I ran PBE calculations in VASP for 10 point defects in crystals that contain indium, and the table collects the resulting change in volume per atom and maximum gap near the Fermi level.

```
crystal     crystal structure                      defect  change in volume (%)  max. gap near the Fermi level (eV)
Ga2InN3                Cmc2_1                    12.5% Si                -0.746                               0.563
ScAl2InN4                R-3m                    12.5% Si                -0.693                               1.218
InAlN2                     Cm                    16.7% Si                -0.239                               0.895
Al2In3AsP4                 Cm  Hg-doped, cell of 30 atoms                -0.211                               0.938
Y2ScInN4                I-4m2  Ge-doped, cell of 32 atoms                 0.019                               0.346
YScIn2N4                 R-3m   O-doped, cell of 32 atoms                 0.429                               1.552
InN               zinc blende  Pb-doped, cell of 32 atoms                 1.284                               0.277
Sc2AlInN4                P2/m  Pb-doped, cell of 32 atoms                 1.749                               1.308
Y2Sc3In2N7               Imm2  Pb-doped, cell of 28 atoms                 1.961                               0.439
GaInS3                     Cm                    16.7% Cd                 3.547                               0.404
```

GaInS3 with 16.7% Cd has the largest change in volume per atom, at 3.547 %, while Ga2InN3 with 12.5% Si has the smallest, at -0.746 %. I could not see any consistent connection between the changes in volume per atom and the maximum gaps near the Fermi level in this set.